## Crystals that contain gold and their mean nearest-neighbour distance, formation energy and density

Here we compare 14 crystals that contain gold. For each, the table gives the mean nearest-neighbour distance, formation energy and density. These were calculated with MACE-MPA-0, using MACE 0.3.16.

| crystal | structure | mean nearest-neighbour distance (Å) | formation energy (eV/atom) | density (g/cm³) |
|---|---|---|---|---|
| InAu4P | F-43m | 2.9339 | 0.249 | 12.83 |
| AgAu | WC type | 2.9325 | −0.039 | 14.10 |
| NiAu2Sn | F-43m | 2.8242 | 0.015 | 13.68 |
| MgAuSn | half-Heusler | 2.8198 | −0.441 | 8.18 |
| CuAu3Sn4 | Pmma | 2.7918 | −0.130 | 10.26 |
| MnAlAu2 | Heusler | 2.7670 | −0.259 | 12.11 |
| LaAu2Ge2 | I4/mmm | 2.7392 | −0.602 | 10.50 |
| GaAu2 | P6_3/mmc | 2.7367 | −0.096 | 14.49 |
| TiAu | P4/nmm | 2.7261 | −0.434 | 12.07 |
| ZnAu | NiAs type | 2.6808 | −0.158 | 11.44 |
| ErNi4Au | F-43m | 2.5927 | −0.403 | 11.83 |
| InAuO2 | P6_3/mmc | 2.1111 | −1.114 | 9.17 |
| AuSn2BiO6 | Pmm2 | 2.0880 | −1.196 | 8.43 |
| Al4AgAu3O8 | Imm2 | 1.9866 | −2.026 | 8.41 |

Of all crystals in the table, InAu4P has the highest formation energy, at 0.249 eV/atom. The lowest formation energy belongs to Al4AgAu3O8, at −2.026 eV/atom. The formation energy and the density tend to go together. A higher formation energy mostly comes with a higher density.

One exception is CuAu3Sn4 against TiAu. CuAu3Sn4 has the higher formation energy (−0.130 eV/atom against −0.434 eV/atom). Yet its density is lower: 10.26 g/cm³ against 12.07 g/cm³. For MgAuSn and TiAu, the formation energy nearly matches, at −0.441 eV/atom and −0.434 eV/atom. The density clearly does not, at 8.18 g/cm³ and 12.07 g/cm³. Split the table into two groups. The 3 crystals that contain oxygen average −1.445 eV/atom in formation energy. The rest average −0.209 eV/atom.